Crystals that contain aluminium: minimum optical phonon frequency, elastic constant C11 and maximum zone-centre phonon frequency without LO shift

The minimum optical phonon frequency, elastic constant C11 and maximum zone-centre phonon frequency without LO shift given here for 9 crystals that contain aluminium come from EAM calculations in LAMMPS 22 Jul 2025. Unlike the other columns, the mean atomic mass comes from the formula alone.

| crystal | min. optical phonon at Γ (cm⁻¹) | mean atomic mass (u) | C11 (GPa) | max. phonon at Γ, no LO shift (cm⁻¹) |
|---|---|---|---|---|
| AlCu2Pt (I-4m2) | 128.57 | 87.3 | 161.3 | 304.2 |
| Ti7Al4Cu3 (P4mm) | 34.07 | 45.3 | 123.3 | 286.4 |
| Al2Cu3Ag3 (R-3m) | 53.99 | 71.0 | 107.7 | 241.8 |
| AlPt3 (Cu3Au type) | 93.15 | 153.1 | 304.4 | 273.6 |
| Al2Cu (antifluorite) | 320.62 | 39.2 | 121.6 | 322.0 |
| AlFeCo3Pd3 (P-4m2) | 108.28 | 72.4 | 193.0 | 300.7 |
| Al2CoAg (R3m) | 79.82 | 55.2 | 185.4 | 295.1 |
| Al5Co (R-3c) | -85.59 | 32.3 | 83.8 | 388.1 |
| AlFeCo2 (P4/mmm) | 188.21 | 50.2 | 185.0 | 319.8 |

The highest elastic constant C11 belongs to AlPt3 (304.4 GPa), the lowest elastic constant C11 to Al5Co (83.8 GPa). Elastic constant C11 and mean atomic mass tend to rise together: a higher elastic constant C11 mostly means a higher mean atomic mass. The tendency fails for Ti7Al4Cu3 compared with Al2Cu3Ag3: elastic constant C11 123.3 GPa against 107.7 GPa, yet mean atomic mass 45.3 u against 71.0 u, so its mean atomic mass is lower despite its higher elastic constant C11. Averaged over the 4 crystals that contain copper, the elastic constant C11 is 128.5 GPa. Over the others it is 190.3 GPa. The table gives imaginary phonon frequencies as negative numbers. Any such value means the structure is not stable in this form.